**Maximum gap near the Fermi level and distance to the site's neighbours for a set of point defects in crystals that contain oxygen**

Calculations with GPAW at the PBEsol level have now been completed for 11 point defects in crystals that contain oxygen, and the table gives their maximum gap near the Fermi level and distance to the site's neighbours.

```
crystal,crystal structure,defect,max. gap near the Fermi level (eV),mean distance to neighbours (Å)
TiSi3O8,Immm,"F-doped, cell of 36 atoms",1.93,1.99
Mg3Zn2O5,R-3m,"Al-doped, cell of 40 atoms",2.31,1.98
Ta2O5,Pbam,"Nb-doped, cell of 28 atoms",2.85,1.92
Al2O3,R-3c,16.7% P,1.24,2.37
MgZn2O3,I-4m2,"La-doped, cell of 30 atoms",1.36,2.27
YTaO4,P2/c,25% Hf,3.41,2.20
In2O3,R-3c,12.5% Ce,1.42,2.32
ScAlO3,R3c,25% Pb,2.37,2.32
ZnIn2O4,spinel,12.5% Ge,1.09,1.98
Zr3GeO8,I-42m,"V-doped, cell of 24 atoms",1.13,2.11
SrHfO3,cubic perovskite,"Bi-doped, cell of 40 atoms",1.22,2.13
```

In this table, maximum gap near the Fermi level and distance to the site's neighbours show no clear relation to each other. At 2.37 Å, the distance to the site's neighbours of Al2O3 with 16.7% P is the largest in the set, while Nb-doped Ta2O5 comes lowest with 1.92 Å.